### Point defects in crystals that contain cerium: calculated outward shift of the neighbours and maximum shift of a host atom

The table lists the outward shift of the neighbours and maximum shift of a host atom of 9 point defects in crystals that contain cerium. All values were calculated with PET-OMat-S in UPET 0.3.1.

```
crystal    crystal structure                                                    defect  mean outward shift of neighbours (Å)  max. shift of a host atom (Å)
CeIr2Si2              P4/nmm                Si vacancy (4-fold site), cell of 29 atoms                                 -0.16                          0.166
Th2CeO6                 Immm                              Ce vacancy, cell of 35 atoms                                  0.18                          0.195
CeO2                fluorite                              Ce vacancy, cell of 23 atoms                                  0.12                          0.124
CeAl2            cubic Laves                       Al-on-Ce antisite, cell of 24 atoms                                 -0.02                          0.145
CeMn2Ge2              I4/mmm                       Ce-on-Mn antisite, cell of 25 atoms                                  0.29                          0.293
CeCoSi                P4/nmm                       Co-on-Si antisite, cell of 24 atoms                                 -0.03                          0.123
CeZnAgAs2               P3m1         Ag-on-As antisite (4-fold site), cell of 30 atoms                                  0.05                          0.101
CeFeSi                P4/nmm                       Ce-on-Fe antisite, cell of 24 atoms                                  0.36                          0.372
CeY2H9                 P-3m1  H vacancy (next to 1 Ce, 10 H and 3 Y), cell of 35 atoms                                 -0.21                          0.853
```

Across the table, the maximum shift of a host atom is largest for the H vacancy in CeY2H9 and smallest for the Ag-on-As antisite in CeZnAgAs2. The two values are 0.853 Å and 0.101 Å. Within this table, the maximum shift of a host atom and the outward shift of the neighbours show no evident correlation.